**Calculated maximum zone-centre phonon frequency without LO shift, Young's modulus and mean nearest-neighbour distance of crystals that contain selenium**

The table below lists the maximum zone-centre phonon frequency without LO shift, Young's modulus and mean nearest-neighbour distance of 16 crystals that contain selenium. All values were calculated with SevenNet-0+D3(BJ) using SevenNet 0.13.0.

| crystal | structure | max. phonon at Γ, no LO shift (cm⁻¹) | Young's modulus (GPa) | mean nearest-neighbour distance (Å) |
|---|---|---|---|---|
| BaSeS | Cc | 299.7 | 19.4 | 2.5958 |
| InSe | R3m | 235.0 | 19.5 | 2.6634 |
| GaInTeSe | P3m1 | 239.2 | 22.3 | 2.6317 |
| GaInTeSe | R3m | 235.9 | 23.2 | 2.6272 |
| Cd2HgSeS2 | Imm2 | 275.0 | 28.0 | 2.5693 |
| Ga4TeSeS2 | R3m | 294.4 | 29.5 | 2.4354 |
| InSb3Te5Se | Pm | 167.3 | 31.3 | 2.9618 |
| Sc2ZnSe2S2 | Cmm2 | 311.9 | 31.8 | 2.4167 |
| Bi2Sb4Te7Se2 | Cm | 166.7 | 34.3 | 2.9849 |
| Bi3SbTe4Se2 | Cm | 161.9 | 36.1 | 2.9859 |
| Ga3In5Se5S3 | Pm | 295.4 | 36.7 | 2.5018 |
| BiSbTeSe2 | R-3m | 174.4 | 37.4 | 2.8977 |
| Sb2Se3 | R-3m | 187.9 | 37.6 | 2.8331 |
| Al4TeSe2S | P3m1 | 471.8 | 38.4 | 2.4606 |
| Ga7InSe7S | P3m1 | 296.7 | 41.6 | 2.4701 |
| Zr2SeO3 | Pmm2 | 749.0 | 79.1 | 2.1279 |

Among the crystals listed, Zr2SeO3 has the highest Young's modulus, at 79.1 GPa, whereas the lowest Young's modulus, 19.4 GPa, belongs to BaSeS. For these crystals, knowledge of the mean nearest-neighbour distance gives no clear indication of the Young's modulus.